The following table gives band gap and transverse speed of sound for 6 crystals of space group P-4m2 that contain antimony, as calculated by SIESTA at the LDA level.

| crystal | band gap (eV) | transverse speed of sound (km/s) |
|---|---|---|
| B2SbAs | 0.9 | 4.2 |
| Al2SbAs | 0.7 | 2.9 |
| Ga2SbAs | 0.0 | 2.6 |
| GaAlSb2 | 0.5 | 2.5 |
| In2SbAs | 0.0 | 2.1 |
| In2BiSb | 0.0 | 1.7 |

Band gap and transverse speed of sound tend to rise together across the table. One exception: band gap is 0.5 eV for GaAlSb2 and 0.0 eV for Ga2SbAs, while transverse speed of sound is 2.5 km/s for GaAlSb2 and 2.6 km/s for Ga2SbAs, so the transverse speed of sound of GaAlSb2 is lower despite its larger band gap. Band gaps calculated with LDA are usually smaller than measured ones.